## Band gap and volume per atom in a set of crystals of space group R-3m

The table lists the band gap and volume per atom of 12 crystals of space group R-3m, calculated with MS2 in GPAW 26.7.0.

```
crystal  band gap (eV)  volume per atom (Å³)
CsKCl2            5.58                  36.6
LiGaO2            4.16                   9.0
LaAgO2            2.99                  19.3
RbLaSe2           2.54                  34.0
KLaSe2            2.53                  32.1
NaLaSe2           2.38                  28.2
Tl2BrCl           2.27                  34.5
LiRhO2            2.10                   9.5
GaP               1.13                  20.7
Pb2SeS            0.35                  27.4
Ge2TeSe           0.19                  23.5
CsGa7             0.00                  23.0
```

The volume per atom of CsKCl2, 36.6 Å³, is the largest value in the table, and that of LiGaO2, 9.0 Å³, is the smallest. Comparing the volume per atom with the band gap across the table reveals no clear pattern. Taking the 3 crystals that contain oxygen separately, their mean volume per atom is 12.6 Å³, compared with 28.9 Å³ for the remaining crystals. The series NaLaSe2 28.2 Å³, KLaSe2 32.1 Å³, RbLaSe2 34.0 Å³ differs in only one element, taken further down the same group each time, and the volume per atom increases throughout.